# Values of shear modulus, Poisson's ratio, Debye temperature and band gap in crystals of four elements

Calculations with LDA in SIESTA supplied the shear modulus, Poisson's ratio, Debye temperature and band gap of the 6 crystals of four elements shown in the table.

```
crystal             shear modulus (GPa)  Poisson's ratio  elastic Debye temperature (K)  band gap (eV)
Al2CuAsSe2 (I-4m2)                31.60           0.3221                            317            0.8
Zn2GeSnAs4 (I-4)                  35.33           0.2742                            294            0.0
Ca2MgSbN (P4/mmm)                 61.35           0.1768                            472            0.0
Sr2TiNbO6 (P4/mmm)               114.70           0.2625                            650            0.0
SrCaTi2O6 (Fm-3m)                126.62           0.2439                            764            1.8
Sr2VAlO6 (Fm-3m)                 131.36           0.2285                            736            1.3
```

The band gap and the Debye temperature tend to rise together in this table. Take Al2CuAsSe2 and Sr2TiNbO6. The band gap of Al2CuAsSe2 is larger, 0.8 eV against 0.0 eV, but its Debye temperature, 317 K, is lower than that of Sr2TiNbO6, 650 K. A mean band gap of 1.0 eV applies to the 3 crystals that contain oxygen, while the rest average 0.3 eV.